### Mean nearest-neighbour distance and surface energy for a set of films with (10-10) faces

The table below lists mean nearest-neighbour distance and surface energy for 15 films with (10-10) faces, all calculated at the MACE-MPA-0 level with MACE 0.3.16.

| crystal | crystal structure | film | mean nearest-neighbour distance (Å) | surface energy (J/m²) |
|---|---|---|---|---|
| Tc(10-10) | hcp | 9.4 Å | 2.65 | 2.687 |
| MgZn3Cd2S6(10-10) | P31m | 17.6 Å | 2.38 | 0.291 |
| Ti2O(10-10) | CdI2 type | 15.3 Å | 2.12 | 2.066 |
| LaZnPd2(10-10) | P6_3/mmc | 7.6 Å | 2.70 | 1.235 |
| LiCl(10-10) | wurtzite | 10.2 Å | 2.33 | 0.202 |
| Cr2GaC(10-10) | P6_3/mmc | 7.4 Å | 2.09 | 2.376 |
| Ti2CN(10-10) | P-3m1 | 5.2 Å | 2.06 | 2.765 |
| MnSb(10-10) | NiAs type | 3.4 Å | 2.72 | 0.649 |
| K2Ge2Pb2O7(10-10) | P-3 | 10.0 Å | 1.98 | 0.544 |
| Pb(10-10) | hcp | 9.0 Å | 3.42 | 0.279 |
| AlGa5N6(10-10) | P31m | 4.8 Å | 1.87 | 1.647 |
| Al2PN(10-10) | R-3m | 4.5 Å | 2.04 | 0.822 |
| FePd(10-10) | R-3m | 6.3 Å | 2.55 | 1.583 |
| K2Si2Pb2O7(10-10) | P-3 | 9.9 Å | 1.90 | 0.375 |
| TiMoN2(10-10) | P-3m1 | 12.3 Å | 2.09 | 1.104 |

Here, surface energy seems unrelated to mean nearest-neighbour distance. Although AlGa5N6(10-10) and K2Si2Pb2O7(10-10) have nearly the same mean nearest-neighbour distance (1.87 Å and 1.90 Å), their surface energies differ clearly, at 1.647 J/m² and 0.375 J/m². Among these crystals, Pb(10-10) has the largest mean nearest-neighbour distance (3.42 Å) and AlGa5N6(10-10) the smallest (1.87 Å).